### Change in volume per atom and maximum atomic spin moment of point defects in crystals that contain phosphorus: Calculated Values

The change in volume per atom and maximum atomic spin moment of 7 point defects in crystals that contain phosphorus were computed in the unnamed code at the PBEsol level and are listed here.

```
crystal   crystal structure                      defect  change in volume (%)  max. spin moment of an atom (μB)
AlGaPN               Pmn2_1                    12.5% Mn                 -1.25                              2.88
Al4SbP3                 R3m  Fe-doped, cell of 32 atoms                 -1.04                              2.90
Cr5P4I4                P3m1   S-doped, cell of 26 atoms                 -0.94                              2.41
SrRuP2O8               C2/m                     3.12% N                  0.24                              1.17
KPH2O4                 Fdd2  Si-doped, cell of 32 atoms                  2.63                              0.21
Mg2PN3               Cmc2_1  Sb-doped, cell of 48 atoms                  2.63                              0.18
Zn2PN3               Cmc2_1  Se-doped, cell of 36 atoms                  4.66                              0.11
```

The largest change in volume per atom in the table belongs to Se-doped Zn2PN3, at 4.66 %, and the smallest to AlGaPN with 12.5% Mn, at -1.25 %. Crystals with a larger maximum atomic spin moment mostly have a smaller change in volume per atom. Fe-doped Al4SbP3 and AlGaPN with 12.5% Mn run against this tendency: Fe-doped Al4SbP3 has the larger maximum atomic spin moment (2.90 μB against 2.88 μB), yet its change in volume per atom is larger, -1.04 % against -1.25 %.